### Calculated mean nearest-neighbour distance and density of states near the Fermi level for crystals of space group Pmm2

Using VASP 6.6.1, the mean nearest-neighbour distance and density of states near the Fermi level of the 9 crystals of space group Pmm2 collected in this table were computed with PBE.

| crystal | mean nearest-neighbour distance (Å) | DOS within 0.2 eV of the Fermi level (states/eV per atom) |
|---|---|---|
| Ti2BrN | 2.297 | 0.6 |
| VMo3P4 | 2.429 | 0.6 |
| AlCo | 2.430 | 0.7 |
| CrNi6Mo | 2.492 | 1.1 |
| Si5Pb3 | 2.518 | 0.3 |
| VWGe2 | 2.589 | 0.7 |
| InCu6Bi | 2.615 | 0.3 |
| MnCoPd3Pt3 | 2.738 | 1.1 |
| AlAg6Sb | 2.898 | 0.3 |

For these entries, knowing the density of states near the Fermi level does not allow the mean nearest-neighbour distance to be judged in any clear way. The smallest mean nearest-neighbour distance is found for Ti2BrN (2.297 Å), the largest mean nearest-neighbour distance for AlAg6Sb (2.898 Å).